# Calculated shear modulus and minimum direct gap of crystals that contain aluminium

The table lists shear modulus and minimum direct gap for 15 crystals that contain aluminium, calculated with PBE in the unnamed plane-wave code.

```
crystal	shear modulus (GPa)	minimum direct gap (eV)
Sc4AlGaN6 (C2)	127.41	1.53
AlHO2 (Pnma)	110.07	5.53
YSc3Al2N6 (C2)	100.95	1.40
Al2InN3 (Cmc2_1)	94.97	2.16
YScAl2O6 (P-3m1)	90.82	4.14
ScAl2In3N6 (P31m)	64.44	1.25
ScAlIn2N4 (P-42m)	58.17	1.53
ScAlGa6O12 (P1)	55.31	2.67
Al3As2P (I-4m2)	42.16	1.85
AlGa2As3 (Imm2)	40.47	0.69
Al2GaAs3 (Imm2)	40.13	1.21
Al2In3P5 (R3m)	36.30	1.18
Al5Sb2As2P (Cm)	35.80	1.17
AlGaIn2S6 (R3)	29.57	0.93
AlGaAg2Se4 (I-4)	17.84	0.65
```

Where the shear modulus is higher, the minimum direct gap is mostly larger as well. An exception is YSc3Al2N6: its shear modulus is higher than that of ScAlGa6O12 (100.95 GPa against 55.31 GPa), but its minimum direct gap is smaller (1.40 eV against 2.67 eV). Averaged over the 3 crystals that contain oxygen, the minimum direct gap is 4.11 eV. Over the others it is 1.30 eV. The largest minimum direct gap in the table belongs to AlHO2 (5.53 eV), the smallest minimum direct gap to AlGaAg2Se4 (0.65 eV).